## Degree of spin polarisation near the Fermi level, density of states near the Fermi level and net spin moment per atom of crystals that contain molybdenum

For 6 crystals that contain molybdenum, we calculated the degree of spin polarisation near the Fermi level, density of states near the Fermi level and net spin moment per atom. The calculations used RPBE and were carried out in GPAW. These calculations start from structures relaxed with PBEsol. The mean atomic mass comes from the formula alone, not from the calculations.

| crystal | degree of spin polarisation (%) | DOS within 0.2 eV of the Fermi level (states/eV per atom) | net moment per atom (μB) | mean atomic mass (u) |
|---|---|---|---|---|
| Co2Mo (cubic Laves) | 22 | 1.6 | 0.4 | 71.3 |
| MgFeCuMo (P4mm) | 32 | 0.6 | 0.6 | 59.9 |
| In4Mo (Immm) | 4 | 0.5 | 0.3 | 111.0 |
| CrMoC2 (R-3m) | 28 | 0.5 | 0.4 | 43.0 |
| Al4Mo (Immm) | 3 | 0.5 | 0.1 | 40.8 |
| NbMoO5 (Amm2) | 22 | 0.2 | 0.1 | 38.4 |

In most cases, the crystals with the higher degree of spin polarisation near the Fermi level also show the larger net spin moment per atom. The tendency does not hold for NbMoO5 and In4Mo. Of the two, NbMoO5 has the higher degree of spin polarisation near the Fermi level, at 22 % compared with 4 %. But its net spin moment per atom of 0.1 μB is smaller than the 0.3 μB of In4Mo.